Calculated mean nearest-neighbour distance, density and formation energy of crystals that contain lanthanum

MACE calculations with MACE-MPA-0 supplied the mean nearest-neighbour distance, density and formation energy of the 13 crystals that contain lanthanum tabulated below.

<table>
<tr><th>crystal</th><th>structure</th><th>mean nearest-neighbour distance (Å)</th><th>density (g/cm³)</th><th>formation energy (eV/atom)</th></tr>
<tr><td>K2La2Si3O10</td><td>I4/mmm</td><td>1.959</td><td>4.906</td><td>-2.826</td></tr>
<tr><td>La2LuAlO6</td><td>P-6m2</td><td>2.106</td><td>6.355</td><td>-3.470</td></tr>
<tr><td>LaGaO3</td><td>cubic perovskite</td><td>2.118</td><td>7.119</td><td>-2.783</td></tr>
<tr><td>NaLaHfTiO6</td><td>F-43m</td><td>2.137</td><td>6.281</td><td>-3.243</td></tr>
<tr><td>SrLaInO4</td><td>I4mm</td><td>2.182</td><td>6.145</td><td>-2.648</td></tr>
<tr><td>La2LuScO6</td><td>P3m1</td><td>2.236</td><td>6.824</td><td>-3.551</td></tr>
<tr><td>La6LuYO12</td><td>R-3</td><td>2.311</td><td>6.093</td><td>-3.653</td></tr>
<tr><td>LaNbS4</td><td>I-4m2</td><td>2.511</td><td>3.458</td><td>-1.151</td></tr>
<tr><td>LaNi4Pd</td><td>Cmmm</td><td>2.536</td><td>8.643</td><td>-0.359</td></tr>
<tr><td>ThLaZn4</td><td>Pmmm</td><td>2.848</td><td>7.920</td><td>-0.321</td></tr>
<tr><td>LaInPt</td><td>P-62m</td><td>2.969</td><td>10.213</td><td>-1.002</td></tr>
<tr><td>LaTeCl</td><td>Pnma</td><td>3.117</td><td>5.820</td><td>-2.070</td></tr>
<tr><td>LaMg3</td><td>Fm-3m</td><td>3.231</td><td>3.387</td><td>-0.126</td></tr>
</table>

Sorting the table by formation energy does not bring the densities into any clear order. The density ranges from 3.387 g/cm³ for LaMg3 to 10.213 g/cm³ for LaInPt.